We calculate the minimum direct gap and volume per atom of 15 crystals of three elements with PBEsol, using VASP 6.6.1, and collect the results in the table below.

```
crystal           minimum direct gap (eV)  volume per atom (Å³)
ZrTiS4 (P-4m2)                      0.285                  18.8
PtSnS4 (Imma)                       0.970                  21.9
AlIn4N5 (I4/mmm)                    0.988                  11.8
Li2CuSb (F-43m)                     1.038                  15.3
Zr3Sn3N8 (R3)                       1.191                  15.3
Rb2PtTe2 (Immm)                     1.356                  34.2
Al2Ga3P5 (Imm2)                     1.582                  20.3
ScGa2N3 (Immm)                      1.727                  10.1
KSbO2 (C2/c)                        1.821                  18.6
Ba5Se4S (Immm)                      1.929                  34.4
SiSn3O8 (C2)                        2.048                  12.9
Lu2MgS4 (I-42d)                     2.297                  18.5
Mg7SeS6 (Imm2)                      2.812                  23.0
HfSnO4 (Pnc2)                       2.995                  12.0
LiTaO3 (P2_1/c)                     3.961                  12.1
```

For these crystals, knowing the volume per atom tells us little about the minimum direct gap.